## Band gap, ionisation energy and electron affinity of films with (001) faces: calculated values

For 9 films with (001) faces, the band gap, ionisation energy and electron affinity were computed with WC in SIESTA, and the results appear in the table. The structures used here had first been relaxed with PBE.

```
crystal,crystal structure,film,band gap (eV),ionisation energy (eV),electron affinity (eV)
ZnSnO3(001),C2/m,15.3 Å,1.561,7.579,6.0
TiO2(001),P2_1/c,10.0 Å,2.680,7.553,4.9
CrO2(001),P4_2/mnm,4.4 Å,0.591,6.427,5.8
Na4SnS4(001),P-42_1c,14.0 Å,2.020,5.718,3.7
In2WO6(001),P4_2/mnm,4.8 Å,0.789,5.045,4.3
K2Au2GeSe4(001),Fddd,11.8 Å,1.498,4.743,3.2
Mg2ZnO3(001),Immm,9.1 Å,1.460,4.208,2.7
SrCuO2(001),Cmcm,8.0 Å,0.529,3.668,3.1
YN(001),rock salt,4.9 Å,0.528,2.688,2.2
```

No crystal in the table exceeded the band gap of TiO2(001), which came to 2.680 eV, and none fell below the 0.528 eV of YN(001). The band gap and the ionisation energy tended to go up together in this table. The tendency did not hold for K2Au2GeSe4(001) and CrO2(001). Although K2Au2GeSe4(001) had the larger band gap, 1.498 eV against 0.591 eV, its ionisation energy was lower (4.743 eV against 6.427 eV).